Here we compare 14 crystals of two elements in terms of their Debye temperature and elastic constant C33. The values were computed with r2SCAN+rVV10, using the unnamed plane-wave code.

```
crystal  structure  elastic Debye temperature (K)  C33 (GPa)
MoB2      P6_3/mmc                            906     706.74
TaB2      P6_3/mmc                            713     666.15
Al2S3         R-3c                            586     200.55
WB2       P6_3/mmc                            687     715.01
LaPd5       P6/mmm                            279     229.20
SiGe3        P-4m2                            420     139.04
CaPd5       P6/mmm                            324     257.44
VB2       P6_3/mmc                           1150     627.35
Al2O3         R-3c                           1046     507.69
Ge3Pb        P-4m2                            242      87.21
In2S3         R-3c                            286     123.04
Sc2O3         R-3c                            700     265.95
In2O3          R-3                            432     176.69
Ge3Sn        P-4m2                            312     106.30
```

Of the crystals in the table, WB2 has the highest elastic constant C33, at 715.01 GPa, and Ge3Pb the lowest, at 87.21 GPa. There is a general tendency for the Debye temperature to be higher where the elastic constant C33 is higher. The tendency breaks down for WB2 and Al2O3: WB2 has the higher elastic constant C33 of the two (715.01 GPa against 507.69 GPa), yet its Debye temperature (687 K) is lower than that of Al2O3 (1046 K).